# Crystals of space group P-4m2: band gaps

We run Elk with PBEsol on 11 crystals of space group P-4m2 and report their calculated band gaps in the table. We take the crystal structures as relaxed with PBE and do not relax them again. Unlike the other columns, the mean atomic mass depends only on the formula.

<table>
<tr><th>crystal</th><th>mean atomic mass (u)</th><th>band gap (eV)</th></tr>
<tr><td>ScNbO4</td><td>34</td><td>1.86</td></tr>
<tr><td>YNbO4</td><td>41</td><td>1.65</td></tr>
<tr><td>GaAlP2</td><td>40</td><td>1.50</td></tr>
<tr><td>LaNbO4</td><td>49</td><td>1.32</td></tr>
<tr><td>Al2AsP</td><td>40</td><td>1.15</td></tr>
<tr><td>Ti2Co2SbAs</td><td>68</td><td>1.12</td></tr>
<tr><td>InAlN2</td><td>42</td><td>0.98</td></tr>
<tr><td>InAlSb2</td><td>96</td><td>0.26</td></tr>
<tr><td>ZrGe2Sn</td><td>89</td><td>0.00</td></tr>
<tr><td>Ga4Sb2AsP</td><td>79</td><td>0.00</td></tr>
<tr><td>NbGe2Sn</td><td>89</td><td>0.00</td></tr>
</table>

Crystals with a higher mean atomic mass mostly have a smaller band gap. One exception involves InAlSb2 and Ga4Sb2AsP. The mean atomic mass of InAlSb2 is higher (96 u against 79 u), but its band gap is larger (0.26 eV against 0.00 eV).

The mean band gap reaches 1.61 eV among the 3 crystals that contain oxygen and 0.63 eV among the rest. Along the series ScNbO4 1.86 eV, YNbO4 1.65 eV, LaNbO4 1.32 eV, the band gap falls at each step down the group. As is usual for PBEsol, the calculated band gaps tend to fall below measured values.